**Effective hole mass and maximum atomic spin moment of crystals that contain manganese**

For 7 crystals that contain manganese, PBE+U calculations in SIESTA yield the effective hole mass and maximum atomic spin moment shown in the table. We relax all structures with PBEsol before these calculations. Unlike the other columns, the mean atomic mass follows from the formula rather than from the calculations.

\begin{tabular}{lrrr}
\hline
crystal & hole mass (mₑ) & mean atomic mass (u) & max. spin moment of an atom (μB) \\
\hline
Li2MnF4 (Cmmm) & 4.1 & 21 & 4.683 \\
TiMnO3 (R-3) & 2.7 & 30 & 4.454 \\
KLiMn3O6 (C2) & 2.5 & 28 & 3.796 \\
RbLiMn3O6 (C2) & 2.1 & 32 & 3.808 \\
Mn2MoSiO7 (Cm) & 1.5 & 31 & 4.519 \\
TiMn2MoO7 (Cm) & 1.4 & 33 & 4.508 \\
MnNiO3 (R-3) & 1.3 & 32 & 2.925 \\
\hline
\end{tabular}

Crystals with a larger effective hole mass mostly have a lower mean atomic mass. The trend fails for TiMnO3 against KLiMn3O6: TiMnO3 leads in effective hole mass (2.7 mₑ against 2.5 mₑ), but its mean atomic mass is higher (30 u against 28 u).